### Crystals that contain selenium: formation energy and band gap

Here are 9 crystals that contain selenium, and for each one we've got the formation energy and band gap, computed with PBE using VASP 6.6.1.

```
crystal     structure  formation energy (eV/atom)  band gap (eV)
SnPb5Se2S4       C2/m                       -0.52            0.3
Na3SeS2        P4/mmm                       -0.60            0.0
Ta3Te5Se           Cm                       -0.31            0.0
NbCu3SeS3         R3m                       -0.60            1.6
Pd4SeS7            R3                       -0.20            0.0
Mg4TeSe3          R3m                       -1.14            1.5
Li2Se3C      P6_3/mcm                       -0.30            0.0
Zn5Te3Se2       I-4m2                       -0.54            0.9
ZnCd3Se2S2       Pmm2                       -0.64            0.8
```

The highest formation energy in the table belongs to Pd4SeS7, at -0.20 eV/atom, and the lowest to Mg4TeSe3, at -1.14 eV/atom. Formation energy and band gap mostly pull in opposite directions in this table. SnPb5Se2S4 and Na3SeS2 don't follow the trend. The formation energy of SnPb5Se2S4 is -0.52 eV/atom, that of Na3SeS2 -0.60 eV/atom, yet SnPb5Se2S4 has the larger band gap: 0.3 eV against 0.0 eV.

With PBE, calculated band gaps usually come out below the measured ones. Keep in mind that some of these crystals exist only on paper, and calculations of this kind can't say whether every one of them can be made.